The table below lists the band gaps of 14 crystals that contain lutetium, calculated with LDA in PySCF 2.15.1. The geometries entering these calculations come from a prior relaxation with PBEsol. We should add that the mean atomic mass does not come from the calculations, since it is fixed by the chemical formula alone.

\begin{tabular}{lrrr}
\hline
crystal & structure & mean atomic mass (u) & band gap (eV) \\
\hline
Lu2AsN & P3m1 & 109.72 & 0.8 \\
LuNiBi & half-Heusler & 147.55 & 0.1 \\
LuN & rock salt & 94.49 & 0.0 \\
LaLuAl2O6 & R32 & 46.38 & 5.0 \\
LuTaO4 & P-4m2 & 69.99 & 2.3 \\
LuTl3 & Cu3Au type & 197.03 & 0.0 \\
LuScGa2O6 & P-3m1 & 45.54 & 2.5 \\
Lu2O3 & P-3m1 & 79.59 & 4.0 \\
LuNbO4 & P-4m2 & 55.31 & 1.3 \\
LuNi2Sn & Heusler & 102.77 & 0.0 \\
La2LuYO6 & P3m1 & 63.77 & 3.4 \\
CsLuScAsC & P4mm & 87.95 & 0.6 \\
Lu2SO2 & P-3m1 & 82.80 & 2.9 \\
LuGaO3 & P6\_3/mmc & 58.54 & 2.3 \\
\hline
\end{tabular}

For the 8 crystals that contain oxygen, the mean band gap is 3.0 eV, and for all the others it is 0.2 eV. The table suggests that the mean atomic mass generally runs against the band gap: crystals whose band gap is larger mostly have a mean atomic mass that is lower. Lu2O3 is one case that doesn't fit. Its band gap of 4.0 eV is larger than the 1.3 eV of LuNbO4. Its mean atomic mass of 79.59 u is higher than the 55.31 u of LuNbO4.